This table holds calculated band gaps for 8 crystals of space group P-4m2. The calculations were done in Quantum ESPRESSO 7.5 at the AM05 level. Structural relaxation was done beforehand, with PBEsol. The mean atomic mass column needs no calculation, since it follows from the formula alone.

| crystal | band gap (eV) | mean atomic mass (u) |
|---|---|---|
| ZrTiS4 | 0.19 | 44.56 |
| ZrTiO4 | 2.40 | 33.85 |
| ZrTiSe4 | 0.00 | 75.83 |
| Al2Co2NiPt | 0.00 | 70.93 |
| LuTaO4 | 2.45 | 69.99 |
| Nb5VPt2 | 0.00 | 113.20 |
| Al4Sb3As | 0.88 | 68.52 |
| Al4Bi3As | 0.00 | 101.22 |

If one sorts the crystals by mean atomic mass, the band gap mostly moves the other way: a higher mean atomic mass tends to come with a smaller band gap. Compare LuTaO4 with ZrTiS4. The mean atomic mass of LuTaO4 is higher (69.99 u against 44.56 u), while its band gap is larger (2.45 eV against 0.19 eV), contrary to the tendency. Al2Co2NiPt and LuTaO4 have nearly the same mean atomic mass (70.93 u and 69.99 u) but clearly different band gap (0.00 eV and 2.45 eV).